## Crystals that contain gallium: volume per atom and formation energy

For 12 crystals that contain gallium, volume per atom and formation energy were calculated with PBEsol using VASP. The results are tabulated below. Unlike the other columns, the mean atomic mass comes from the formula alone.

```
crystal,structure,volume per atom (Å³),mean atomic mass (u),formation energy (eV/atom)
Al4GaTl3,R-3m,21.57,99,0.2576
Al3GaBi2SbP,Cm,27.84,90,-0.0677
GaIn3P4,Amm2,24.02,67,-0.2305
Mn3Ga4,Immm,13.61,63,0.0097
Al3Ga2As2P3,R3m,21.29,46,-0.4483
Al2GaInP4,Amm2,21.52,45,-0.4188
Al3GaInP5,Imm2,21.30,42,-0.4526
Al3GaAs2N2,P-4m2,15.96,41,-0.4520
Al2Ga3P4N,R3m,18.38,40,-0.3977
Ga3O4,Fd-3m,11.01,39,-1.7128
LaSc5GaN7,Cm,12.05,38,-1.6133
V2AlGaO6,R3,9.52,29,-2.4013
```

The formation energy and the mean atomic mass largely follow each other: a higher formation energy usually comes with a higher mean atomic mass. An exception: the formation energy of Al2Ga3P4N is higher than that of Al3Ga2As2P3 (−0.3977 eV/atom against −0.4483 eV/atom), whereas its mean atomic mass is lower (40 u against 46 u). The formation energy is highest for Al4GaTl3, at 0.2576 eV/atom, and lowest for V2AlGaO6, at −2.4013 eV/atom. These results say nothing about whether each crystal can be made, and some of them exist only as calculated structures.